For 14 crystals of two elements, the density, volume per atom and minimum direct gap given below were obtained from AM05 calculations carried out in VASP.

| crystal | structure | density (g/cm³) | volume per atom (Å³) | minimum direct gap (eV) |
|---|---|---|---|---|
| CO2 | P6_222 | 3.00 | 8.1 | 6.290 |
| Li2O | antifluorite | 2.02 | 8.2 | 5.319 |
| Al2O3 | R-3 | 3.76 | 9.0 | 5.944 |
| Ga2O3 | R-3 | 6.10 | 10.2 | 2.979 |
| TiC | zinc blende | 3.87 | 12.8 | 0.359 |
| SiO2 | P4_12_12 | 2.15 | 15.5 | 5.708 |
| SrC2 | I4/mmm | 3.29 | 18.8 | 2.348 |
| ZnS | P6_3mc | 4.17 | 19.4 | 2.197 |
| SiGe | Pmc2_1 | 3.89 | 21.5 | 0.604 |
| SnO2 | P6_222 | 3.66 | 22.8 | 2.043 |
| BaS3 | P-42_1m | 4.01 | 24.2 | 1.431 |
| GeTe | R3m | 6.31 | 26.4 | 0.555 |
| ZnTe | P6_3mc | 5.68 | 28.2 | 1.276 |
| BaS2 | C2/c | 3.87 | 28.8 | 1.627 |

A larger minimum direct gap is, for most entries, accompanied by a smaller volume per atom. SnO2 and TiC run counter to this tendency. With 2.043 eV, SnO2 has a larger minimum direct gap than TiC with 0.359 eV, but a larger volume per atom: 22.8 Å³ compared with 12.8 Å³.